**Formation energy and maximum atomic spin moment of crystals of two elements, calculated values**

For this sheet I ran PBE calculations in GPAW 26.7.0 on 12 crystals of two elements. The table gives the resulting formation energy and maximum atomic spin moment. The mean atomic mass is not a result of my calculations. It follows directly from the formula.

```
crystal  structure  formation energy (eV/atom)  max. spin moment of an atom (μB)  mean atomic mass (u)
FeMo          R-3m                       0.311                               1.6                    76
FeRu          Cmmm                       0.258                               2.6                    78
FeRu          R-3m                       0.166                               2.1                    78
Fe4C         Pm-3m                       0.119                               3.0                    47
CoIr          C2/m                       0.014                               1.5                   126
CrNi3         Pmmn                      -0.006                               0.8                    57
CoPt          R-3m                      -0.026                               1.9                   127
VAl2        I4/mmm                      -0.077                               0.5                    35
Ga3Ru5        Cmmm                      -0.118                               1.4                    89
CoAs          Pnma                      -0.275                               0.3                    67
Al2Fe       P4/mmm                      -0.295                               1.0                    37
AlCo          P2/m                      -0.409                               0.7                    43
```

Among these crystals, the maximum atomic spin moment of Fe4C is largest, at 3.0 μB, while that of CoAs is smallest, at 0.3 μB. Crystals with a larger maximum atomic spin moment mostly have a higher formation energy as well. I note an exception in Fe4C and FeMo: Fe4C has the larger maximum atomic spin moment (3.0 μB, against 1.6 μB for FeMo), while its formation energy of 0.119 eV/atom is lower than the 0.311 eV/atom of FeMo.